I computed the density and mean nearest-neighbour distance of 13 crystals of four elements at the PBEsol level with the unnamed code, and the table below summarizes the values. Note on the mean atomic mass: it follows from the formula and does not depend on the calculations.

```
crystal             density (g/cm³)  mean atomic mass (u)  mean nearest-neighbour distance (Å)
TaNbVO6 (C2/m)                6.944                    47                               1.9720
Co4Ni4CN (P4/mmm)             8.232                    50                               1.9862
AlGa4P2N3 (R3m)               4.742                    41                               2.0324
AlGa2SbN2 (Imm2)              5.129                    53                               2.0560
TiVMo2N4 (P3m1)               7.657                    43                               2.1044
Ta2V3MoC6 (P3m1)              9.687                    57                               2.1172
Hf3Sn3P5N3 (P-6)              5.656                    78                               2.2130
Al10Ni3PtRh (Pm)              5.229                    50                               2.4514
Al3CoNiPt (P4mm)              8.766                    66                               2.4964
TaGaCd2Bi4 (Pmm2)             7.901                   164                               2.7567
CaSn3SeS3 (P4/mmm)            4.914                    71                               2.8878
SnPbSeS (P2/m)                6.976                   109                               2.9452
Sn2Pb3Te4Se (I4mm)            7.629                   145                               3.1073
```

The mean nearest-neighbour distance and the mean atomic mass mostly rise together in this table: a larger mean nearest-neighbour distance usually goes with a higher mean atomic mass. The tendency does not hold for TiVMo2N4 and Co4Ni4CN. The mean nearest-neighbour distance of TiVMo2N4 is larger (2.1044 Å, against 1.9862 Å for Co4Ni4CN). Its mean atomic mass is lower (43 u, against 50 u). In this set, the mean nearest-neighbour distance is largest for Sn2Pb3Te4Se and smallest for TaNbVO6.